The table lists the density of states near the Fermi level, outward shift of the neighbours and defect formation energy of 8 aluminium vacancies, all calculated with PBE in the unnamed code.

\begin{tabular}{lrrrrr}
\hline
crystal & crystal structure & defect & DOS within 0.4 eV of the Fermi level (states/eV per atom) & mean outward shift of neighbours (Å) & defect formation energy (eV) \\
\hline
Zn2Al5 & C2/m & Al vacancy (next to 10 Al and 2 Zn), cell of 34 atoms & 0.385 & -0.054 & 0.5 \\
AlCu & R-3m & Al vacancy, cell of 31 atoms & 0.353 & -0.017 & 0.9 \\
Zn3Al5Au4 & P-42m & Al vacancy (site 1 of 4), cell of 23 atoms & 0.336 & 0.051 & 1.4 \\
Al13Os4 & C2/m & Al vacancy (site 4 of 7), cell of 33 atoms & 0.326 & -0.125 & 0.8 \\
AlCu3 & Fm-3m & Al vacancy, cell of 31 atoms & 0.281 & -0.124 & 1.8 \\
Al3NiCu2 & P2/m & Al vacancy (site 4 of 4), cell of 23 atoms & 0.270 & -0.044 & 1.2 \\
Ti2AlN3 & C2/m & Al vacancy, cell of 35 atoms & 0.247 & 0.143 & 0.6 \\
Al5Mo & R-3c & Al vacancy (next to 9 Al and 3 Mo), cell of 47 atoms & 0.214 & -0.048 & 1.2 \\
\hline
\end{tabular}

Of all entries, the Al vacancy in Ti2AlN3 shows the largest outward shift of the neighbours (0.143 Å), while the Al vacancy in Al13Os4 shows the smallest (-0.125 Å). We find no clear connection between the density of states near the Fermi level and the outward shift of the neighbours among these crystals.

All defects here are neutral. Their energies assume that atoms are exchanged with the pure elements.